The values in the table were obtained from LDA calculations in VASP and cover the minimum direct gaps of 7 crystals of space group Cmc2_1. The crystal structures had been relaxed beforehand with PBE. The column for mean atomic mass was filled in from the formulas, not from the calculations.

\begin{tabular}{lrr}
\hline
crystal & minimum direct gap (eV) & mean atomic mass (u) \\
\hline
Sc2ZrSiO7 & 2.217 & 29.20 \\
CsAlH4 & 2.482 & 27.32 \\
Sc2ZrGeO7 & 1.750 & 33.25 \\
Rb2S3 & 1.218 & 53.42 \\
Ge2N2O & 2.661 & 37.85 \\
La2Ti2O7 & 2.970 & 44.14 \\
Sc2ZrHfO7 & 3.026 & 42.87 \\
\hline
\end{tabular}

Of the crystals in the table, Sc2ZrHfO7 had the largest minimum direct gap, at 3.026 eV, and Rb2S3 the smallest minimum direct gap, at 1.218 eV. The minimum direct gap did not follow the mean atomic mass in any clear way across these crystals.

Whether all of these crystals can be made was not settled by these calculations. Some of them exist only on paper.